On the formation energy and density of crystals of space group C2

Below are the formation energy and density of 8 crystals of space group C2. All values were calculated with PET-MAD-S 1.6+D3(BJ) in UPET.

```json
[
  {"crystal": "Nb4As3P", "formation energy (eV/atom)": -0.9038, "density (g/cm³)": 7.725},
  {"crystal": "Hf3Si3N8", "formation energy (eV/atom)": -1.4612, "density (g/cm³)": 7.539},
  {"crystal": "In2Ag2TeSe3", "formation energy (eV/atom)": -0.4576, "density (g/cm³)": 5.833},
  {"crystal": "Ga2In2Sb3P", "formation energy (eV/atom)": -0.2305, "density (g/cm³)": 5.519},
  {"crystal": "AlGa3In2As6", "formation energy (eV/atom)": -0.4301, "density (g/cm³)": 5.235},
  {"crystal": "ZnCd2S3", "formation energy (eV/atom)": -0.9162, "density (g/cm³)": 4.675},
  {"crystal": "AlGa3In2P6", "formation energy (eV/atom)": -0.4845, "density (g/cm³)": 4.163},
  {"crystal": "Sc2In2P3F3", "formation energy (eV/atom)": -1.8956, "density (g/cm³)": 3.885}
]
```

The density ranged from 3.885 g/cm³ for Sc2In2P3F3 to 7.725 g/cm³ for Nb4As3P. No clear relation between density and formation energy showed up in this table.